## Calculated maximum shift of a host atom and gap between filled and empty levels for point defects in crystals that contain zinc

For 12 point defects in crystals that contain zinc we computed the maximum shift of a host atom and gap between filled and empty levels with LDA in SIESTA, and the results are collected in the table.

| crystal | crystal structure | defect | max. shift of a host atom (Å) | gap between filled and empty levels (eV) |
|---|---|---|---|---|
| MgZnF4 | Cmmm | H interstitial, −2% biaxial strain in the (001) plane, cell of 25 atoms | 0.275 | 1.114 |
| MgZn2O3 | Cmc2_1 | O interstitial, cell of 25 atoms | 0.998 | 1.815 |
| ZnS | zinc blende | H interstitial, cell of 33 atoms | 0.625 | 0.097 |
| MgZnO2 | Cm | O vacancy (site 5 of 6), cell of 23 atoms | 0.241 | 2.138 |
| MgZnCdTe3 | P3m1 | Cd vacancy, cell of 23 atoms | 0.344 | 0.000 |
| Zn5CdTe3S3 | P3m1 | Zn vacancy (site 5 of 5), cell of 35 atoms | 0.886 | 0.000 |
| ZnCd3Se4 | P-43m | Zn-on-Cd antisite, cell of 32 atoms | 0.143 | 0.696 |
| CdZnS2 | R3m | S vacancy (next to 1 Cd and 3 Zn), cell of 27 atoms | 1.058 | 1.944 |
| ZnSe | wurtzite | Se vacancy, +2% biaxial strain in the (0001) plane, cell of 35 atoms | 0.915 | 1.547 |
| LiZnPS4 | I-4 | Li interstitial, cell of 36 atoms | 0.164 | 0.000 |
| ZnBeSe2 | P3m1 | Be-on-Zn antisite, cell of 36 atoms | 0.178 | 2.493 |
| Zn4SeS3 | P3m1 | S vacancy (site 3 of 3), cell of 31 atoms | 0.818 | 0.922 |

Among these crystals, the Zn-on-Cd antisite in ZnCd3Se4 has the smallest maximum shift of a host atom, 0.143 Å, while the S vacancy in CdZnS2 has the largest maximum shift of a host atom, 1.058 Å. In this table the gap between filled and empty levels and the maximum shift of a host atom show no clear relation to each other.